Listed below are 6 crystals that contain bromine with their elastic constant C44, density, elastic constant C11 and elastic constant C12, all calculated in VASP 6.6.1 with LDA.

```
crystal      structure  C44 (GPa)  density (g/cm³)  C11 (GPa)  C12 (GPa)
AgBr       zinc blende        6.0             5.68         47      43.86
RbKIBr             R3m       14.2             3.58         27       9.44
CsBa2PBr2        P-6m2       16.1             4.52         42      22.99
MgSn2Br6         P-31m       20.9             4.65         48      29.26
Li5Br2Cl3         R-3m       24.6             2.99         71      21.63
MoAsBr             R3m       24.9             7.21        173      40.50
```

The density ranges from 2.99 g/cm³ for Li5Br2Cl3 to 7.21 g/cm³ for MoAsBr. In most cases, a crystal with a higher density also has a higher elastic constant C12. One exception is RbKIBr. It has a higher density than Li5Br2Cl3, 3.58 g/cm³ against 2.99 g/cm³, but a lower elastic constant C12, 9.44 GPa against 21.63 GPa.

The volumes given by LDA are usually slightly below measured values, and the densities slightly above.